### Computed density of states near the Fermi level, distance to the site's neighbours and change in volume per atom of selected point defects in crystals that contain tellurium

Calculations with r2SCAN in VASP provide the density of states near the Fermi level, distance to the site's neighbours and change in volume per atom of the 9 point defects in crystals that contain tellurium compiled below.

```json
[
  {"crystal": "Hg2TeS", "crystal structure": "R3m", "defect": "P-doped, cell of 28 atoms", "DOS within 0.4 eV of the Fermi level (states/eV per atom)": 0.21, "mean distance to neighbours (Å)": 2.4758, "change in volume (%)": -0.802},
  {"crystal": "Cd4TeSe3", "crystal structure": "P4/mmm", "defect": "Bi-doped, cell of 32 atoms", "DOS within 0.4 eV of the Fermi level (states/eV per atom)": 0.24, "mean distance to neighbours (Å)": 2.9663, "change in volume (%)": 0.403},
  {"crystal": "PdTeSe", "crystal structure": "P3m1", "defect": "25% P", "DOS within 0.4 eV of the Fermi level (states/eV per atom)": 0.36, "mean distance to neighbours (Å)": 2.5204, "change in volume (%)": -2.014},
  {"crystal": "GaInTe2", "crystal structure": "P4/mmm", "defect": "25% Pb", "DOS within 0.4 eV of the Fermi level (states/eV per atom)": 0.40, "mean distance to neighbours (Å)": 3.1265, "change in volume (%)": 2.321},
  {"crystal": "PtBiTe", "crystal structure": "P2_13", "defect": "Br-doped, cell of 24 atoms", "DOS within 0.4 eV of the Fermi level (states/eV per atom)": 0.41, "mean distance to neighbours (Å)": 2.8913, "change in volume (%)": 0.306},
  {"crystal": "GaIn2Te3", "crystal structure": "P-3m1", "defect": "12.5% Sn", "DOS within 0.4 eV of the Fermi level (states/eV per atom)": 0.41, "mean distance to neighbours (Å)": 3.1191, "change in volume (%)": 0.748},
  {"crystal": "CdSnTe3", "crystal structure": "R3m", "defect": "25% Sb", "DOS within 0.4 eV of the Fermi level (states/eV per atom)": 0.53, "mean distance to neighbours (Å)": 3.0888, "change in volume (%)": 0.048},
  {"crystal": "LaTe", "crystal structure": "rock salt", "defect": "Br-doped, cell of 32 atoms", "DOS within 0.4 eV of the Fermi level (states/eV per atom)": 0.69, "mean distance to neighbours (Å)": 3.2454, "change in volume (%)": -0.807},
  {"crystal": "Ti4TeS3", "crystal structure": "P-6m2", "defect": "6.25% W", "DOS within 0.4 eV of the Fermi level (states/eV per atom)": 0.70, "mean distance to neighbours (Å)": 2.4674, "change in volume (%)": -0.403}
]
```

The density of states near the Fermi level of Ti4TeS3 with 6.25% W, 0.70 states/eV per atom, is the highest density of states near the Fermi level in the set. At the other end lies P-doped Hg2TeS, with 0.21 states/eV per atom. No clear relation between density of states near the Fermi level and distance to the site's neighbours is apparent in this table.